The following table presents calculated values of the lattice parameter b and band gap for 6 crystals of space group Imm2 that contain bromine. The calculations were performed in the unnamed code with PBEsol.

| crystal | b (Å) | band gap (eV) |
|---|---|---|
| Au4Br3Cl | 7.045 | 1.578 |
| Au4BrCl3 | 6.939 | 1.472 |
| Na3LiAgBr2Cl3 | 5.608 | 2.668 |
| Na2Li2AgBr2Cl3 | 5.563 | 2.829 |
| NaLi3AgBr2Cl3 | 5.511 | 2.857 |
| In2BiBr | 4.476 | 0.000 |

The largest lattice parameter b in the table belongs to Au4Br3Cl, at 7.045 Å, while the smallest is that of In2BiBr, at 4.476 Å. Within this table, the band gap and the lattice parameter b show no clear relation to each other.